### Table of crystals of four elements: mean nearest-neighbour distance, density, bulk modulus and elastic constant C44

With PET-OMat-S+D3(BJ) in UPET 0.3.1, the mean nearest-neighbour distance, density, bulk modulus and elastic constant C44 were calculated for 7 crystals of four elements. The results are listed in the table.

| crystal | structure | mean nearest-neighbour distance (Å) | density (g/cm³) | bulk modulus (GPa) | C44 (GPa) |
|---|---|---|---|---|---|
| AlIn2As2P | I-4m2 | 2.513 | 4.7 | 63.5 | 40.73 |
| AlIn4Sb3As2 | R3m | 2.676 | 5.3 | 47.9 | 18.07 |
| TiPbI3Cl3 | P3 | 2.593 | 4.5 | 8.4 | 2.07 |
| AlInAsP | P3m1 | 2.472 | 4.3 | 67.4 | 27.06 |
| Sc4CdAs4S | R3m | 2.571 | 3.8 | 58.7 | 2.64 |
| CsRbMgSe2 | P-4m2 | 3.010 | 3.8 | 25.5 | 9.33 |
| MgSn2I3Br3 | P-31m | 2.861 | 4.7 | 29.6 | 16.80 |

Of all entries, the elastic constant C44 of AlIn2As2P is highest (40.73 GPa). That of TiPbI3Cl3 is lowest (2.07 GPa). In most cases, a higher elastic constant C44 goes with a higher bulk modulus. Exceptions may occur. Against this tendency, the bulk modulus of MgSn2I3Br3 (29.6 GPa) is lower than that of Sc4CdAs4S (58.7 GPa), although MgSn2I3Br3 has a higher elastic constant C44 (16.80 GPa against 2.64 GPa). A mean elastic constant C44 of 28.62 GPa is obtained for the 3 crystals that contain indium. The remaining crystals give 7.71 GPa.